A look at elastic constant C44 and mean nearest-neighbour distance in crystals of space group P4/mmm that contain oxygen

For 12 crystals of space group P4/mmm that contain oxygen, we calculated the elastic constant C44 and mean nearest-neighbour distance. The calculations used SevenNet-0 and were carried out in SevenNet. The calculations did not produce the mean atomic mass. It follows from the formula of each crystal.

```
crystal,mean atomic mass (u),C44 (GPa),mean nearest-neighbour distance (Å)
Ba2GaAuO4,76,32.29,2.3093
TiTaPb2O6,74,53.98,2.1529
HfSnSO2,72,25.84,2.3225
Ba2HfNbO6,64,67.84,2.2584
Sr2GaAuO4,63,32.59,2.2507
Ba2TiTaO6,60,85.28,2.1894
ZrHfGe2O6,51,23.40,2.2183
BaSr2Nb3O9,49,51.93,2.2159
EuNb2O6,48,15.89,2.0744
CaV2PbO6,45,63.55,2.0885
Sr2ScNbO6,41,58.18,2.1609
KSrNb2O6,41,65.91,2.1988
```

At the top of the elastic constant C44 scale sits Ba2TiTaO6, with 85.28 GPa. At the bottom sits EuNb2O6, with 15.89 GPa. The elastic constant C44 and the mean atomic mass do not follow each other in any obvious way.